A comparison of density and mean nearest-neighbour distance across crystals of four elements

For 10 crystals of four elements, the density and mean nearest-neighbour distance were calculated with PBEsol, using VASP, and the results are collected in the following table. The column of mean atomic mass is obtained from the formula of each crystal rather than from the calculations.

\begin{tabular}{lrrrr}
\hline
crystal & structure & density (g/cm³) & mean atomic mass (u) & mean nearest-neighbour distance (Å) \\
\hline
Mg3CdSe2S2 & P3m1 & 3.41 & 51 & 2.500 \\
MgSnSeC & I2\_12\_12\_1 & 4.70 & 58 & 2.272 \\
HfSn3Se2S6 & C2 & 5.15 & 74 & 2.555 \\
LiCuAgS2 & I-4m2 & 5.17 & 48 & 2.440 \\
MgAg2SiTe4 & Aem2 & 5.29 & 97 & 2.630 \\
AlIn3Cu4O8 & C2/m & 6.13 & 47 & 1.898 \\
SrGa2CdPd & P4/nmm & 7.00 & 89 & 2.724 \\
Co2Pd2PtSi5 & P4mm & 8.83 & 67 & 2.488 \\
TaW2Mo3N6 & P3m1 & 10.81 & 77 & 1.970 \\
YScPt2Bi2 & P-4m2 & 11.13 & 157 & 2.824 \\
\hline
\end{tabular}

Of the crystals listed, YScPt2Bi2 has the largest mean nearest-neighbour distance, at 2.824 Å, and AlIn3Cu4O8 the smallest mean nearest-neighbour distance, at 1.898 Å. A higher mean atomic mass is, for the most part, accompanied by a larger mean nearest-neighbour distance. TaW2Mo3N6 departs from this trend. Its mean atomic mass is higher than that of Mg3CdSe2S2 (77 u against 51 u), yet its mean nearest-neighbour distance is smaller (1.970 Å against 2.500 Å).

It should be borne in mind that such calculations cannot show whether every one of these crystals can be synthesised. Some are known only on paper.